Below are 11 crystals that contain cadmium. For each, the table gives Fermi velocity, maximum atomic spin moment and degree of spin polarisation near the Fermi level, calculated with PBEsol in VASP.

| crystal | structure | mean Fermi velocity (×10⁵ m/s) | max. spin moment of an atom (μB) | degree of spin polarisation (%) |
|---|---|---|---|---|
| MnAlCdCu | P4mm | 4.709 | 2.662 | 7 |
| MnAlCd2 | Heusler | 4.702 | 3.516 | 40 |
| CdCoIrSi | P4mm | 3.972 | 0.202 | 6 |
| VCdSb2 | R3m | 2.756 | 1.771 | 22 |
| CdFeCo2 | P4/mmm | 2.516 | 2.592 | 47 |
| CdNiO2 | P3m1 | 1.718 | 1.518 | 85 |
| CdNi2Ru | Heusler | 1.562 | 1.162 | 57 |
| ErYGaCd | F-43m | 1.373 | 2.450 | 63 |
| ErYInCd | F-43m | 1.332 | 2.434 | 65 |
| PrCdHg2 | Heusler | 1.303 | 2.036 | 85 |
| SmCd | CsCl type | 0.839 | 5.506 | 87 |

Crystals with a higher degree of spin polarisation near the Fermi level mostly have a lower Fermi velocity. The trend is not strict. Not every crystal fits. CdNiO2 has a higher degree of spin polarisation near the Fermi level than ErYGaCd (85 % against 63 %), but a higher Fermi velocity (1.718 ×10⁵ m/s against 1.373 ×10⁵ m/s). Fermi velocity spans from 0.839 ×10⁵ m/s for SmCd to 4.709 ×10⁵ m/s for MnAlCdCu. So MnAlCdCu has the highest Fermi velocity and SmCd the lowest Fermi velocity.